# Computed volume per atom, lattice parameter b, effective hole mass and density of some crystals of space group Pm

The table below lists the volume per atom, lattice parameter b, effective hole mass and density of 13 crystals of space group Pm, as calculated with AM05 in SIESTA.

| crystal | volume per atom (Å³) | b (Å) | hole mass (mₑ) | density (g/cm³) |
|---|---|---|---|---|
| ScAlB2N4 | 8.82 | 2.9053 | 1.27 | 3.5 |
| ZnBe3SO3 | 10.01 | 3.0102 | 0.58 | 3.6 |
| Mg3ZnTe2SeS | 28.22 | 4.2925 | 0.64 | 3.7 |
| Mg3Zn5O8 | 11.98 | 3.2466 | 0.74 | 4.6 |
| Mg2ZnCdO4 | 13.11 | 3.3595 | 0.84 | 4.6 |
| MgZn3Te2SeS | 26.08 | 4.1805 | 0.32 | 4.7 |
| Mg2Zn5CdO8 | 12.40 | 3.2703 | 0.70 | 5.2 |
| Cs3TlPb4Br12 | 38.17 | 4.5939 | 2.86 | 5.2 |
| MgZn6CdO8 | 12.47 | 3.2987 | 0.64 | 5.5 |
| MgZn5Cd2O8 | 12.81 | 3.3004 | 0.45 | 5.7 |
| BaSrZrTiO6 | 13.35 | 4.0755 | 1.32 | 5.7 |
| AlGa3In4N8 | 13.48 | 3.3584 | 0.25 | 6.2 |
| HfWO5 | 12.92 | 3.7667 | 2.01 | 8.1 |

Of all the crystals listed, Cs3TlPb4Br12 has the largest effective hole mass (2.86 mₑ) and AlGa3In4N8 the smallest (0.25 mₑ). Knowing the lattice parameter b of a crystal in this table tells us little about its effective hole mass.